Calculated mean nearest-neighbour distance and surface energy are tabulated for 13 films that contain gallium. Calculations were done with CHGNet 0.3.0 in the chgnet package.

| crystal | crystal structure | film | mean nearest-neighbour distance (Å) | surface energy (J/m²) |
|---|---|---|---|---|
| AlGaIn2N4(11-20) | P3m1 | 8.4 Å | 1.95 | 0.7 |
| GaMo4S8(001) | F-43m | 14.7 Å | 2.33 | 0.2 |
| Ga2PN(11-20) | P3m1 | 7.1 Å | 2.04 | 0.2 |
| CaGa(100) | Cmcm | 7.9 Å | 2.86 | 0.5 |
| AlGa2As3(11-20) | P3m1 | 10.1 Å | 2.45 | 0.3 |
| GaAuTeS(11-20) | R3m | 4.3 Å | 2.40 | 0.0 |
| V4GaS8(001) | F-43m | 9.6 Å | 2.27 | 0.2 |
| BaLaGaO4(100) | I4mm | 4.0 Å | 2.16 | 0.6 |
| LiGaTe2(110) | I-42d | 6.8 Å | 2.60 | 0.2 |
| Ga2O3(100) | C2/m | 11.9 Å | 1.88 | 0.3 |
| Ga2S3(010) | Cc | 12.8 Å | 2.26 | 0.2 |
| MnGa(110) | P4/mmm | 5.8 Å | 2.63 | 0.8 |
| ZrGaCo2(110) | Heusler | 4.2 Å | 2.47 | 1.1 |

Knowing the surface energy of a crystal here says little about its mean nearest-neighbour distance. ZrGaCo2(110) has the highest surface energy in the table, at 1.1 J/m². GaAuTeS(11-20) has the lowest, at 0.0 J/m².